### Results for crystals that contain thorium: density of states near the Fermi level, maximum zone-centre phonon frequency without LO shift and Fermi velocity

We calculated the density of states near the Fermi level, maximum zone-centre phonon frequency without LO shift and Fermi velocity of 7 crystals that contain thorium with PBEsol, using VASP, and collect the values below.

| crystal | structure | DOS within 0.2 eV of the Fermi level (states/eV per atom) | max. phonon at Γ, no LO shift (cm⁻¹) | mean Fermi velocity (×10⁵ m/s) |
|---|---|---|---|---|
| ThAs | CsCl type | 0.78 | 147 | 4.79 |
| ThSb | CsCl type | 0.99 | 123 | 4.07 |
| ThGd | CsCl type | 1.90 | 99 | 3.22 |
| ThP | CsCl type | 0.73 | 209 | 5.20 |
| ThPt3 | Cu3Au type | 0.55 | 149 | 2.03 |
| ThLa | CsCl type | 2.04 | 84 | 3.62 |
| ThBi | CsCl type | 1.04 | 105 | 3.93 |

ThLa reaches the highest density of states near the Fermi level in the table (2.04 states/eV per atom), while ThPt3 has the lowest (0.55 states/eV per atom). In most pairs of crystals, the one with the higher maximum zone-centre phonon frequency without LO shift has the lower density of states near the Fermi level. ThP and ThPt3 go against this tendency. ThP has the higher maximum zone-centre phonon frequency without LO shift (209 cm⁻¹ against 149 cm⁻¹), yet its density of states near the Fermi level, 0.73 states/eV per atom, is higher than that of ThPt3, 0.55 states/eV per atom. The density of states near the Fermi level increases throughout the series ThP 0.73 states/eV per atom, ThAs 0.78 states/eV per atom, ThSb 0.99 states/eV per atom, ThBi 1.04 states/eV per atom, in which only one element changes down a group.